Below are mean nearest-neighbour distance, minimum optical phonon frequency and maximum zone-centre phonon frequency without LO shift for 9 crystals of two elements. Every value comes from EAM calculations done in LAMMPS.

```
crystal,mean nearest-neighbour distance (Å),min. optical phonon at Γ (cm⁻¹),"max. phonon at Γ, no LO shift (cm⁻¹)"
TiPt3 (Cu3Au type),2.7980,92,240.0
NiAg2 (Immm),2.7581,106,187.1
Al3Ni (Pmmm),2.6091,157,370.8
Ti3W4 (Fmmm),2.7356,23,279.4
Ta2Ni (antifluorite),2.5319,133,248.8
Fe2Ni3 (Immm),2.4955,65,288.7
Co3Cu (P-6m2),2.5043,88,310.2
WMo3 (Immm),2.7275,146,279.6
CoCu5 (C2/m),2.5390,110,286.7
```

For this set, minimum optical phonon frequency shows no obvious dependence on maximum zone-centre phonon frequency without LO shift. The highest minimum optical phonon frequency in the table belongs to Al3Ni (157 cm⁻¹), the lowest minimum optical phonon frequency to Ti3W4 (23 cm⁻¹).